### Electron affinity, mean nearest-neighbour distance and band gap of sheets that contain sulfur

I ran r2SCAN+D3(BJ) calculations in VASP for 15 sheets that contain sulfur, and the table gives the resulting electron affinity, mean nearest-neighbour distance and band gap.

| crystal | form | electron affinity (eV) | mean nearest-neighbour distance (Å) | band gap (eV) |
|---|---|---|---|---|
| Hf2TeSe2S | single layer | 4.8 | 2.633 | 0.42 |
| MnS2 | 2 layers | 5.3 | 2.204 | 0.57 |
| Cu2WS4 | single layer | 4.1 | 2.253 | 1.78 |
| WS3 | 2 layers | 4.7 | 2.192 | 1.22 |
| GeSn3S8 | single layer | 5.4 | 2.499 | 1.52 |
| W2SeS3 | single layer | 3.8 | 2.424 | 1.89 |
| InSbS | single layer | 3.4 | 2.621 | 2.16 |
| SnS2 | parallel, S over Sn | 5.3 | 2.567 | 1.76 |
| ZrS2 | single layer | 5.2 | 2.566 | 1.54 |
| PtSnS4 | single layer | 4.9 | 2.423 | 1.45 |
| ZrHf4S10 | single layer | 5.1 | 2.538 | 1.57 |
| HfS2 | 2 layers | 5.1 | 2.536 | 1.59 |
| HfS3 | 3 layers | 4.7 | 2.321 | 1.45 |
| Bi2S3 | parallel, S over S | 5.2 | 2.772 | 1.32 |
| InS | 2 layers | 4.5 | 2.521 | 1.87 |

The smallest mean nearest-neighbour distance belonged to WS3 (2.192 Å) and the largest mean nearest-neighbour distance to Bi2S3 (2.772 Å). In this table the electron affinity and the mean nearest-neighbour distance showed no clear relation.